Each of the 9 point defects in crystals that contain selenium below was calculated with PBE+D3(BJ) in GPAW, and the table gives the resulting outward shift of the neighbours and maximum gap near the Fermi level.

```
crystal     crystal structure                                                                                 defect  mean outward shift of neighbours (Å)  max. gap near the Fermi level (eV)
Ga3InSe3S                P3m1                                                    Se-on-In antisite, cell of 32 atoms                                 0.116                                 0.7
W3MoTe2Se6                 Pm                                      Te-on-Se antisite (site 4 of 6), cell of 24 atoms                                 0.034                                 0.7
GaSe                      R3m     Ga vacancy (site 1 of 2), −1% biaxial strain in the (0001) plane, cell of 27 atoms                                −0.635                                 0.7
Ga4Se3S                  P3m1   Se vacancy (site 2 of 3), −2.4% biaxial strain in the (0001) plane, cell of 31 atoms                                −0.253                                 0.5
Ga2SeS                   P3m1                                              S vacancy (site 1 of 4), cell of 47 atoms                                −0.292                                 0.5
WSe2                 P6_3/mmc                                                           Se vacancy, cell of 23 atoms                                −0.078                                 0.5
WMoSe4                  P-6m2  Se vacancy (next to 3 W), +0.75% biaxial strain in the (0001) plane, cell of 23 atoms                                −0.077                                 0.5
GaIn3Se4                 P3m1                                      In-on-Ga antisite (site 2 of 2), cell of 48 atoms                                 0.145                                 0.3
WMo3Se2S6                  Cm                                              S vacancy (site 2 of 6), cell of 23 atoms                                −0.034                                 0.3
```

Of the crystals in the table, the In-on-Ga antisite in GaIn3Se4 has the largest outward shift of the neighbours, 0.145 Å, and the Ga vacancy in GaSe the smallest, −0.635 Å. In this table the outward shift of the neighbours and the maximum gap near the Fermi level show no clear relation.